**Results for films with (001) faces that contain copper: work function and density of states near the Fermi level**

Below are calculated work function and density of states near the Fermi level for 16 films with (001) faces that contain copper. The values come from r2SCAN calculations run in VASP 6.6.1. Geometries were taken from a prior relaxation with PBEsol.

\begin{tabular}{lrrrr}
\hline
crystal & crystal structure & film & work function (eV) & DOS within 0.2 eV of the Fermi level (states/eV per atom) \\
\hline
TiNbCu2(001) & P2/m & 8.8 Å & 4.5 & 1.062 \\
CoCu(001) & – & 7 Å, Co at the surface & 4.5 & 0.872 \\
Co2Ni2CuPt(001) & – & 10 Å, Cu at the surface & 4.7 & 0.775 \\
TiCuRu(001) & – & 9 Å, Ru at the surface & 4.5 & 0.745 \\
CoCuAg(001) & – & 11 Å, Ag at the surface & 4.6 & 0.724 \\
TiCu2(001) & – & 9 Å, Cu at the surface & 4.7 & 0.622 \\
Al2Cu(001) & P2/m & 6.6 Å & 4.3 & 0.478 \\
Al4Cu(001) & Immm & 14.0 Å & 4.0 & 0.405 \\
Al4NiCu(001) & – & 13 Å, Ni at the surface & 4.5 & 0.403 \\
NiCu6(001) & C2/m & 22.5 Å & 4.5 & 0.395 \\
Mg2Al3CdCu2(001) & – & 14 Å, Cd at the surface & 4.0 & 0.372 \\
NiCu4Au2(001) & – & 8 Å, Au at the surface & 5.0 & 0.366 \\
MgAl2Cu(001) & – & 14 Å, Al at the surface & 4.3 & 0.323 \\
Al2Cu3(001) & C2/m & 5.2 Å & 4.6 & 0.322 \\
Cu(001) & – & 7 Å, Cu at the surface & 4.5 & 0.306 \\
CuAg(001) & – & 9 Å, Ag at the surface & 4.4 & 0.272 \\
\hline
\end{tabular}

There is no clear relation between work function and density of states near the Fermi level in this table. The highest density of states near the Fermi level belongs to TiNbCu2(001) and the lowest density of states near the Fermi level to CuAg(001). Splitting the table into the 3 crystals that contain titanium and the rest gives mean densities of states near the Fermi level of 0.810 states/eV per atom and 0.463 states/eV per atom.